Point defects in crystals that contain yttrium: calculated substitution energy and change in volume per atom

Each row of the table below is one of 12 point defects in crystals that contain yttrium. The columns give the substitution energy and change in volume per atom, which we calculated with MACE-MPA-0 in MACE 0.3.16.

```
crystal   crystal structure                      defect  substitution energy (eV)  change in volume (%)
SrYPb6                Fm-3m  Sn-doped, cell of 32 atoms                      -0.1                -0.166
Y4HfN5                 I4/m   S-doped, cell of 30 atoms                       0.8                 2.978
YScInN3                Imm2  Ba-doped, cell of 30 atoms                       5.2                 3.988
YAs               rock salt   P-doped, cell of 32 atoms                      -0.1                -0.557
Y2Si2O7              P2_1/m  Al-doped, cell of 44 atoms                       1.4                 0.826
YNi5                 P6/mmm  Sr-doped, cell of 36 atoms                       1.8                 1.058
YSc7N8                 P2/m   O-doped, cell of 32 atoms                      -3.4                -0.521
LaY2ScO6                 R3  Zr-doped, cell of 30 atoms                       0.5                -1.648
YSc4N5                 R-3m  Si-doped, cell of 30 atoms                       5.1                 3.900
YSc3InN5                R3m   O-doped, cell of 40 atoms                      -3.0                -0.201
YIn3N4                Pm-3m  Se-doped, cell of 32 atoms                       1.5                 5.235
YNi2Si2              I4/mmm  Al-doped, cell of 25 atoms                       0.7                 1.140
```

When we sorted the crystals by change in volume per atom, the substitution energy mostly rose along with it: where the change in volume per atom was larger, the substitution energy was usually higher too. The trend breaks for O-doped YSc3InN5 and Zr-doped LaY2ScO6. Although the change in volume per atom of O-doped YSc3InN5 is larger (-0.201 %, compared with -1.648 % for Zr-doped LaY2ScO6), the substitution energy of O-doped YSc3InN5 is lower (-3.0 eV, compared with 0.5 eV). Of all the crystals, Se-doped YIn3N4 had the largest change in volume per atom (5.235 %), while Zr-doped LaY2ScO6 had the smallest (-1.648 %). The defects we considered were neutral. Their energies referred to atoms exchanged with the pure elements.